# Crystals of space group P6_3 that contain oxygen: computed effective hole mass and lattice parameter c

Each row is one of 6 crystals of space group P6_3 that contain oxygen. The columns hold the effective hole mass and lattice parameter c. We calculated them in VASP with r2SCAN.

```
crystal	hole mass (mₑ)	c (Å)
SiSbAsO7	2.77	13.0226
SnSiO4	3.02	9.3941
KScSiO4	2.75	9.3109
KGaSiO4	2.56	8.9309
SiGeO4	2.13	8.8819
KAlSiO4	2.00	8.7798
```

Compare the lattice parameter c with the effective hole mass. On the whole, a larger lattice parameter c comes with a larger effective hole mass. Take SiSbAsO7 and SnSiO4. The lattice parameter c of SiSbAsO7 is larger, 13.0226 Å against 9.3941 Å. But its effective hole mass is smaller, 2.77 mₑ against 3.02 mₑ. SiSbAsO7 has the largest lattice parameter c in the table, at 13.0226 Å. KAlSiO4 has the smallest lattice parameter c, at 8.7798 Å.